Iron-doped crystals: distance to the site's neighbours and change in volume per atom

This table covers 11 iron-doped crystals. The distance to the site's neighbours and change in volume per atom shown for each were calculated with SevenNet-0, with SevenNet as the code.

\begin{tabular}{lrrrr}
\hline
crystal & crystal structure & defect & mean distance to neighbours (Å) & change in volume (\%) \\
\hline
Al & fcc & Fe-doped, cell of 36 atoms & 2.76 & -1.669 \\
ThReB4 & Cmmm & Fe-doped, cell of 24 atoms & 2.40 & -1.424 \\
PdPtSi2 & P2\_1/m & Fe-doped, −3\% biaxial strain in the (010) plane, cell of 32 atoms & 2.58 & -1.294 \\
Co13Pt3 & P-6m2 & Fe-doped, cell of 48 atoms & 2.53 & -1.129 \\
RuB2 & Pmmn & Fe-doped, cell of 24 atoms & 2.17 & -0.851 \\
NiSi & Pnma & Fe-doped, cell of 32 atoms & 2.48 & -0.239 \\
IrO2 & Pa-3 & Fe-doped, cell of 24 atoms & 2.03 & -0.134 \\
TiCo2 & cubic Laves & Fe-doped, cell of 24 atoms & 2.34 & 0.272 \\
CaZn2O3 & P3m1 & Fe-doped, cell of 24 atoms & 2.09 & 0.435 \\
Ta2NiO6 & P4\_2/mnm & Fe-doped, cell of 36 atoms & 2.16 & 0.689 \\
GeO2 & P4\_2/mnm & Fe-doped, cell of 24 atoms & 1.98 & 1.710 \\
\hline
\end{tabular}

The distance to the site's neighbours is largest for Fe-doped Al (2.76 Å) and smallest for Fe-doped GeO2 (1.98 Å). The distance to the site's neighbours and the change in volume per atom mostly move in opposite directions here. A crystal with a larger distance to the site's neighbours usually has a smaller change in volume per atom. The trend does not hold for Fe-doped Co13Pt3 and Fe-doped ThReB4. The distance to the site's neighbours is 2.53 Å for Fe-doped Co13Pt3 and 2.40 Å for Fe-doped ThReB4, while the change in volume per atom is -1.129 % for Fe-doped Co13Pt3, which is larger than the -1.424 % of Fe-doped ThReB4.